For 16 crystals of space group I-42m that contain sulfur, the table reports effective hole mass, Debye temperature, lattice parameter a and longitudinal speed of sound as obtained from calculations with PBEsol. These calculations were carried out in VASP.

```json
[
  {"crystal": "RbAg2PS4", "hole mass (mₑ)": 0.588, "elastic Debye temperature (K)": 216.58, "a (Å)": 6.5538, "longitudinal speed of sound (km/s)": 3.89},
  {"crystal": "Cd4TeSeS2", "hole mass (mₑ)": 0.177, "elastic Debye temperature (K)": 188.04, "a (Å)": 6.0651, "longitudinal speed of sound (km/s)": 3.71},
  {"crystal": "Mg4TeSe2S", "hole mass (mₑ)": 0.594, "elastic Debye temperature (K)": 239.71, "a (Å)": 6.0035, "longitudinal speed of sound (km/s)": 4.55},
  {"crystal": "GaCd2AgS4", "hole mass (mₑ)": 0.382, "elastic Debye temperature (K)": 237.19, "a (Å)": 5.7450, "longitudinal speed of sound (km/s)": 4.37},
  {"crystal": "Sc2CuAgS4", "hole mass (mₑ)": 1.167, "elastic Debye temperature (K)": 196.96, "a (Å)": 5.7145, "longitudinal speed of sound (km/s)": 4.78},
  {"crystal": "Zn4TeSe2S", "hole mass (mₑ)": 0.257, "elastic Debye temperature (K)": 273.23, "a (Å)": 5.6795, "longitudinal speed of sound (km/s)": 4.40},
  {"crystal": "Mg2AlAgS4", "hole mass (mₑ)": 1.793, "elastic Debye temperature (K)": 306.86, "a (Å)": 5.6599, "longitudinal speed of sound (km/s)": 5.51},
  {"crystal": "Li2CdSnS4", "hole mass (mₑ)": 0.557, "elastic Debye temperature (K)": 253.27, "a (Å)": 5.6227, "longitudinal speed of sound (km/s)": 4.22},
  {"crystal": "MgZn2CdS4", "hole mass (mₑ)": 0.427, "elastic Debye temperature (K)": 301.77, "a (Å)": 5.5140, "longitudinal speed of sound (km/s)": 5.11},
  {"crystal": "HfCu2HgS4", "hole mass (mₑ)": 1.040, "elastic Debye temperature (K)": 192.64, "a (Å)": 5.5072, "longitudinal speed of sound (km/s)": 3.96},
  {"crystal": "Zn2AlAgS4", "hole mass (mₑ)": 0.529, "elastic Debye temperature (K)": 321.44, "a (Å)": 5.4768, "longitudinal speed of sound (km/s)": 5.28},
  {"crystal": "Mg2AlCuS4", "hole mass (mₑ)": 1.133, "elastic Debye temperature (K)": 360.68, "a (Å)": 5.4418, "longitudinal speed of sound (km/s)": 6.12},
  {"crystal": "Cu2HgSiS4", "hole mass (mₑ)": 0.332, "elastic Debye temperature (K)": 298.99, "a (Å)": 5.4208, "longitudinal speed of sound (km/s)": 4.84},
  {"crystal": "Al2CuAgS4", "hole mass (mₑ)": 0.542, "elastic Debye temperature (K)": 332.32, "a (Å)": 5.2997, "longitudinal speed of sound (km/s)": 5.60},
  {"crystal": "ZnCu2GeS4", "hole mass (mₑ)": 0.268, "elastic Debye temperature (K)": 358.17, "a (Å)": 5.2572, "longitudinal speed of sound (km/s)": 5.46},
  {"crystal": "Be2GaCuS4", "hole mass (mₑ)": 0.549, "elastic Debye temperature (K)": 485.62, "a (Å)": 5.0465, "longitudinal speed of sound (km/s)": 6.64}
]
```

Mg2AlAgS4 shows the largest effective hole mass in the table, with 1.793 mₑ. Cd4TeSeS2 lies at the other end, with 0.177 mₑ. Knowing the effective hole mass of a crystal in this table says little about its longitudinal speed of sound. Crystals that contain aluminium number 4 in this table. Their mean effective hole mass is 0.999 mₑ, compared with 0.528 mₑ for the others. Li2CdSnS4 and Be2GaCuS4 have nearly the same effective hole mass, 0.557 mₑ and 0.549 mₑ. Their longitudinal speeds of sound differ clearly, at 4.22 km/s and 6.64 km/s.